**Comparing mean nearest-neighbour distance, formation energy, Debye temperature and Poisson's ratio across crystals that contain tellurium**

To get a feel for how such data can be read, we start from a table of 9 crystals that contain tellurium. Their mean nearest-neighbour distance, formation energy, Debye temperature and Poisson's ratio were calculated with PET-OMat-S in UPET 0.3.1.

| crystal | structure | mean nearest-neighbour distance (Å) | formation energy (eV/atom) | elastic Debye temperature (K) | Poisson's ratio |
|---|---|---|---|---|---|
| Cd5TeSeS3 | R3m | 2.6150 | -0.577 | 192.3 | 0.3495 |
| Mg2BeCd2Te5 | R3m | 2.7210 | -0.555 | 178.7 | 0.3345 |
| ZnCd3Te3Se | R3m | 2.7310 | -0.489 | 172.8 | 0.3263 |
| Mg2TeSe | P-6m2 | 2.8566 | -0.990 | 265.2 | 0.3049 |
| Na2BiSbTe4 | C2/m | 3.1597 | -0.499 | 168.6 | 0.2665 |
| In2Co3Te2 | R-3m | 2.5648 | 0.026 | 272.8 | 0.2639 |
| Be6Te5Se | Cm | 2.3659 | -0.437 | 341.9 | 0.2113 |
| B2TeS2 | I4_1md | 2.0062 | -0.133 | 466.9 | 0.1998 |
| Fe4TeS7 | R3 | 2.2567 | -0.396 | 622.4 | 0.1874 |

There is a clear inverse trend between the formation energy and the Poisson's ratio. On the whole, the crystals with a higher formation energy show a lower Poisson's ratio. We should not expect the rule to hold for every pair. For Mg2BeCd2Te5 and Mg2TeSe, the formation energy values are -0.555 eV/atom and -0.990 eV/atom, so Mg2BeCd2Te5 has the higher one, but the Poisson's ratio values are 0.3345 and 0.3049, and the Poisson's ratio of Mg2BeCd2Te5 is higher.